Set: 8 crystals that contain zinc. Quantities: density, minimum direct gap and volume per atom. Source: RPBE calculations in SIESTA.

| crystal | density (g/cm³) | minimum direct gap (eV) | volume per atom (Å³) |
|---|---|---|---|
| ZnP2O6 (C2/c) | 3.33 | 4.700 | 12.358 |
| Mg3ZnO4 (P4/mmm) | 4.13 | 3.137 | 10.161 |
| Zn2SiO4 (spinel) | 5.15 | 2.365 | 10.273 |
| Mg2Zn2SeS3 (Pm) | 3.15 | 2.158 | 23.391 |
| MgHfZn3O6 (R3m) | 5.95 | 2.024 | 12.562 |
| Zn2Cd2SeS3 (Pm) | 4.48 | 1.142 | 24.564 |
| Mg2ZnCd3Se5S (P3m1) | 4.25 | 1.055 | 28.626 |
| ZnCd3Sn2Se5S (P3m1) | 4.60 | 0.779 | 32.125 |

In most cases, where the volume per atom is larger, the minimum direct gap is smaller. Not all pairs follow the trend. ZnP2O6 has a larger volume per atom than Mg3ZnO4 (12.358 Å³ vs. 10.161 Å³). Its minimum direct gap is larger, though: 4.700 eV vs. 3.137 eV. The 3 crystals that contain cadmium have a mean minimum direct gap of 0.992 eV. The rest average 2.877 eV. The minimum direct gap spans from 0.779 eV for ZnCd3Sn2Se5S to 4.700 eV for ZnP2O6. Volume per atom: 12.358 Å³ for ZnP2O6, 12.562 Å³ for MgHfZn3O6. Minimum direct gap: 4.700 eV and 2.024 eV. Close in the first, clearly apart in the second.